**Crystals that contain nitrogen: minimum direct gaps**

What follows are the calculated minimum direct gaps of 8 crystals that contain nitrogen. The method was LAK, and the program was VASP 6.6.1. Before these calculations, the structures had already been relaxed with PBEsol. The mean atomic mass is not a computed result. It follows directly from each formula.

| crystal | mean atomic mass (u) | minimum direct gap (eV) |
|---|---|---|
| Sc3AlN4 (Pm-3m) | 27.23 | 1.034 |
| AlN (rock salt) | 20.49 | 6.881 |
| ScAlN2 (R3m) | 24.99 | 3.825 |
| Sr2TiN2F2 (I4/mmm) | 41.30 | 0.997 |
| Hf3Ge3N8 (P-6) | 61.82 | 2.400 |
| ScInN2 (Cmmm) | 46.95 | 1.881 |
| YAlGa2N4 (P-42m) | 38.92 | 3.046 |
| Si3N4 (Fd-3m) | 20.04 | 4.447 |

- AlN has the largest minimum direct gap in the table. The smallest belongs to Sr2TiN2F2.
- Crystals with a higher mean atomic mass tend to have a smaller minimum direct gap.
- Hf3Ge3N8 and Sc3AlN4 go against this tendency. Hf3Ge3N8 has the higher mean atomic mass, 61.82 u against 27.23 u. Yet its minimum direct gap is larger, 2.400 eV against 1.034 eV.